We calculated the minimum direct gaps for 8 crystals of two elements using r2SCAN in GPAW, and the results are gathered in the table. Be aware that the structures were not relaxed with the same method. The relaxation was done earlier with PBE. Unlike the other columns, the mean atomic mass comes from the formula alone and needs no calculation.

| crystal | structure | mean atomic mass (u) | minimum direct gap (eV) |
|---|---|---|---|
| RuTe2 | Pa-3 | 118.76 | 0.40 |
| Sn3N4 | I-43d | 58.88 | 0.47 |
| Si3Sn | R3m | 50.74 | 0.54 |
| GeO2 | rutile | 34.88 | 1.77 |
| HfO2 | rutile | 70.16 | 4.41 |
| BeS | zinc blende | 20.54 | 6.23 |
| MgF2 | fluorite | 20.77 | 7.74 |
| BeO | zinc blende | 12.51 | 8.28 |

The largest minimum direct gap in the table belongs to BeO, at 8.28 eV. At the other end, RuTe2 has the smallest minimum direct gap, at 0.40 eV. There is a general tendency for a larger minimum direct gap to go with a lower mean atomic mass. Do not expect it to hold for every pair. There are exceptions, HfO2 among them. Its minimum direct gap (4.41 eV) is larger than that of Si3Sn (0.54 eV), while its mean atomic mass (70.16 u) is higher than that of Si3Sn (50.74 u).